## Volume per atom and density of selected crystals of space group P3m1 that contain arsenic

Below are 13 crystals of space group P3m1 that contain arsenic with their volume per atom and density. The values come from GFN1-xTB calculations in tblite. The mean atomic mass needs no calculation beyond the formula itself.

\begin{tabular}{lrrr}
\hline
crystal & mean atomic mass (u) & volume per atom (Å³) & density (g/cm³) \\
\hline
In6SbAs2P3 & 87.8 & 28.158 & 5.177 \\
In6As3P2N & 82.5 & 25.494 & 5.372 \\
AlGaIn2As4 & 78.3 & 24.705 & 5.260 \\
Al2GaIn3As6 & 76.5 & 24.684 & 5.144 \\
AlIn3As3N & 76.3 & 22.731 & 5.572 \\
AlIn2AsP2 & 65.6 & 24.788 & 4.393 \\
Ga6SbAs2P3 & 65.2 & 23.996 & 4.515 \\
AlInAsP & 61.9 & 23.589 & 4.359 \\
Al5Ga3As8 & 59.0 & 22.514 & 4.349 \\
Ga4AsP3 & 55.8 & 22.861 & 4.056 \\
Al3BAs4 & 48.9 & 19.512 & 4.164 \\
Al6SbAs3P2 & 47.5 & 22.039 & 3.581 \\
Al6SbAs2P3 & 43.9 & 22.032 & 3.306 \\
\hline
\end{tabular}

Where the volume per atom is larger, the mean atomic mass is mostly higher too. AlIn2AsP2 and Al2GaIn3As6 go against this: AlIn2AsP2 has the larger volume per atom (24.788 Å³ against 24.684 Å³), yet its mean atomic mass is lower (65.6 u against 76.5 u).

Likewise, Ga6SbAs2P3 and AlIn3As3N do not follow the pattern. Ga6SbAs2P3 has the larger volume per atom, 23.996 Å³ against 22.731 Å³. Its mean atomic mass, however, is lower than the one obtained for AlIn3As3N: 65.2 u compared with 76.3 u. The volume per atom ranges from 19.512 Å³ for Al3BAs4 to 28.158 Å³ for In6SbAs2P3. The volume per atom hardly differs between AlIn3As3N and Ga4AsP3 (22.731 Å³, 22.861 Å³), while the mean atomic mass does: 76.3 u against 55.8 u. Along Al6SbAs2P3 22.032 Å³, Ga6SbAs2P3 23.996 Å³, In6SbAs2P3 28.158 Å³, where one element moves down its group, the volume per atom rises throughout.